Table of calculated density of states near the Fermi level and work function for films that contain magnesium

Calculations with the unnamed code at the r2SCAN level yielded the density of states near the Fermi level and work function reported below for 16 films that contain magnesium.

\begin{tabular}{lrrrr}
\hline
crystal & crystal structure & film & DOS within 0.2 eV of the Fermi level (states/eV per atom) & work function (eV) \\
\hline
MgSi(010) & P-1 & 5.8 Å & 0.287 & 3.16 \\
YMgAg(10-10) & P-62m & 19.6 Å & 0.880 & 3.21 \\
MgSc2N(10-10) & P6\_3/mmc & 13.9 Å & 0.875 & 3.22 \\
LaMg2Zn2(100) & I4/mmm & 4.3 Å & 0.986 & 3.38 \\
Mg3ZnIn2(010) & P-62m & 14.9 Å & 0.350 & 3.65 \\
Mg3Sn(0001) & P6\_3/mmc & 10.3 Å & 0.365 & 3.67 \\
MgTi(110) & CsCl type & 14.1 Å & 1.463 & 3.75 \\
MgAl2Cu2(010) & – & 9 Å, Mg at the surface & 0.389 & 3.75 \\
MgAl(10-10) & R-3m & 8.8 Å & 0.398 & 3.83 \\
MgAl5(010) & C2/m & 7.3 Å & 0.441 & 3.94 \\
MgIn3(100) & I4/mmm & 9.2 Å & 0.444 & 4.13 \\
MgZnPd2(101) & – & 9 Å, Mg at the surface & 0.306 & 4.16 \\
MgNi2Sn(110) & Heusler & 12.9 Å & 0.487 & 4.17 \\
MgGa3Ni4(10-10) & R-3m & 5.9 Å & 0.573 & 4.17 \\
MgNbPt2(110) & P4/mmm & 10.1 Å & 0.579 & 4.42 \\
MgHgS2(110) & P4/mmm & 16.3 Å & 0.155 & 4.89 \\
\hline
\end{tabular}

The data do not reveal a clear dependence of the density of states near the Fermi level on the work function. The density of states near the Fermi level ranges from 0.155 states/eV per atom for MgHgS2(110) to 1.463 states/eV per atom for MgTi(110).